Computed minimum direct gap and density for crystals of space group Imm2

The following table holds minimum direct gap and density of 10 crystals of space group Imm2, as computed with PBE in CP2K.

```
crystal,minimum direct gap (eV),density (g/cm³)
Sr6SiGeO2,0.170,4.11
Si3Ge2Sn,0.209,4.04
Cd7Te2Se2S3,0.320,5.13
Ge3PbSe2S2,0.585,5.56
AlGa2As3,0.606,4.53
Sc3AlInN5,1.183,5.09
Al4GaAs5,1.368,3.86
YAl3InN5,1.455,5.48
SrCaTi2O6,2.282,4.42
YNbO4,3.879,3.06
```

For this set, knowing the minimum direct gap tells us little about the density. The density spans from 3.06 g/cm³ for YNbO4 to 5.56 g/cm³ for Ge3PbSe2S2.